### Table of effective hole mass, minimum direct gap, mean nearest-neighbour distance and density for crystals of three elements

Calculations with rev-vdW-DF2 in VASP 6.6.1 gave the effective hole mass, minimum direct gap, mean nearest-neighbour distance and density listed here for 7 crystals of three elements.

| crystal | structure | hole mass (mₑ) | minimum direct gap (eV) | mean nearest-neighbour distance (Å) | density (g/cm³) |
|---|---|---|---|---|---|
| In2BrCl | Amm2 | 0.330 | 1.399 | 2.94 | 4.65 |
| Ca2MgSe3 | Immm | 0.388 | 2.449 | 2.84 | 3.92 |
| Zn4Te3Se | P4mm | 0.260 | 0.470 | 2.66 | 5.74 |
| W4SeS7 | P3m1 | 0.901 | 1.339 | 2.43 | 7.86 |
| ZnSn7O8 | Cm | 2.436 | 0.566 | 2.14 | 6.22 |
| GeSnO3 | C2/m | 0.489 | 1.168 | 1.95 | 5.78 |
| Hg2SO4 | P2/c | 0.498 | 2.544 | 1.70 | 6.92 |

The largest mean nearest-neighbour distance in the table belongs to In2BrCl, at 2.94 Å, and the smallest to Hg2SO4, at 1.70 Å. A larger mean nearest-neighbour distance is, as a rule, accompanied by a lower density. The tendency does not hold for W4SeS7 and GeSnO3. Although the mean nearest-neighbour distance of W4SeS7, 2.43 Å, is larger than that of GeSnO3, 1.95 Å, its density of 7.86 g/cm³ is higher than the 5.78 g/cm³ of GeSnO3.